## Minimum direct gaps for a set of crystals of space group Cm

We calculate the minimum direct gaps of 16 crystals of space group Cm. We use PBE and run the calculations in GPAW 26.7.0. The table below shows the results. The crystal structures come from an earlier relaxation with PBEsol. No calculation gives the mean atomic mass. We take it from the formula.

| crystal | minimum direct gap (eV) | mean atomic mass (u) |
|---|---|---|
| GaIn2As2P | 0.217 | 80.0 |
| Sn2Pb3Te4Se | 0.220 | 144.8 |
| Al2In3SbAs4 | 0.337 | 82.0 |
| Tl3AsSe2S | 0.369 | 125.4 |
| Sb2As2Te3S3 | 0.489 | 87.2 |
| Cs3Bi7Se12 | 0.592 | 127.7 |
| TiSiC2 | 0.920 | 25.0 |
| Al2In3As2P3 | 1.008 | 64.1 |
| MgZnCd3Te5 | 1.111 | 106.5 |
| Sc2AsN | 1.118 | 44.7 |
| AlGa5As2P4 | 1.437 | 54.1 |
| AlGa5P6 | 1.839 | 46.8 |
| ScIn3O6 | 1.965 | 48.5 |
| Mg6TeSe2S3 | 2.110 | 44.0 |
| K2IBrO6 | 2.448 | 38.1 |
| Cs2IBrO6 | 3.104 | 56.9 |

As a rule, a higher mean atomic mass comes with a smaller minimum direct gap. The rule is a tendency, not a law. An exception is Cs2IBrO6 against TiSiC2: Cs2IBrO6 has the higher mean atomic mass of the two (56.9 u against 25.0 u), yet its minimum direct gap of 3.104 eV is larger than that of TiSiC2 (0.920 eV). The minimum direct gap ranges from 0.217 eV for GaIn2As2P to 3.104 eV for Cs2IBrO6. The 3 crystals that contain oxygen have a mean minimum direct gap of 2.506 eV. The others have a mean of 0.905 eV.